# Minimum optical phonon frequency, density and volume per atom across crystals of space group P4mm

For 7 crystals of space group P4mm, we calculated the minimum optical phonon frequency, density and volume per atom with PBEsol in Quantum ESPRESSO, and the results are gathered in the table below.

| crystal | min. optical phonon at Γ (cm⁻¹) | density (g/cm³) | volume per atom (Å³) |
|---|---|---|---|
| TiAlPt2 | 85.8 | 12.5 | 15.4 |
| TiTaAlMo | 136.8 | 9.1 | 16.0 |
| SrHfO3 | 38.8 | 7.5 | 13.9 |
| YSc2InN4 | 107.7 | 5.9 | 12.4 |
| SrTi2SnO6 | −97.2 | 5.5 | 12.0 |
| YScAl2N4 | −186.1 | 4.6 | 10.9 |
| Ca2ZrTiO6 | 37.6 | 4.0 | 13.0 |

TiTaAlMo has the highest minimum optical phonon frequency of the table, 136.8 cm⁻¹. At the other end is YScAl2N4, with −186.1 cm⁻¹. There is a general tendency for the minimum optical phonon frequency to be higher in crystals whose volume per atom is larger. Not every pair follows this. Although SrHfO3 has a larger volume per atom than YSc2InN4 (13.9 Å³ against 12.4 Å³), its minimum optical phonon frequency is lower (38.8 cm⁻¹ against 107.7 cm⁻¹). Some of the phonon frequencies in the table are listed as negative numbers. By convention, these are imaginary frequencies, and their presence means the structure is not stable as it stands. These calculations are silent on whether the crystals can be made in practice. Several of them may exist only on paper.